The maximum zone-centre phonon frequency without LO shift and longitudinal speed of sound of crystals of four elements compared

Consider the 13 crystals of four elements in the table below, whose maximum zone-centre phonon frequency without LO shift and longitudinal speed of sound have been obtained from PET-OMat-S calculations run in UPET 0.3.1.

| crystal | structure | max. phonon at Γ, no LO shift (cm⁻¹) | longitudinal speed of sound (km/s) |
|---|---|---|---|
| HfTi2TaN4 | P2/m | 548 | 6.657 |
| ScAl2InN4 | P3m1 | 774 | 7.618 |
| TiTaNbCo9 | P4mm | 274 | 5.946 |
| TiTaSi2Ge2 | C2 | 362 | 5.991 |
| TaNb3As2P2 | Pmm2 | 363 | 6.076 |
| ScGaIn3N5 | R3m | 620 | 5.863 |
| HfNb2CrC4 | R3m | 647 | 7.196 |
| NiPdPtRu | Pmmm | 216 | 4.950 |
| Al2GaIn3Sb6 | P3m1 | 301 | 3.740 |
| ZrHf2WC4 | C2/m | 686 | 6.484 |
| AlGaInSb3 | P3m1 | 303 | 3.800 |
| Hf2NbAlO8 | Cmm2 | 793 | 6.847 |
| Hf3Ti2CrN6 | Pm | 586 | 6.449 |

As a rule, though not without exceptions, a higher longitudinal speed of sound goes together with a higher maximum zone-centre phonon frequency without LO shift in this table. TaNb3As2P2 and ScGaIn3N5 go against this tendency. TaNb3As2P2 has the higher longitudinal speed of sound (6.076 km/s against 5.863 km/s), yet its maximum zone-centre phonon frequency without LO shift is lower: 363 cm⁻¹ against 620 cm⁻¹. The crystals TiTaNbCo9 and ScGaIn3N5 have nearly the same longitudinal speed of sound, 5.946 km/s and 5.863 km/s, yet their maximum zone-centre phonon frequency without LO shift differs clearly: 274 cm⁻¹ against 620 cm⁻¹.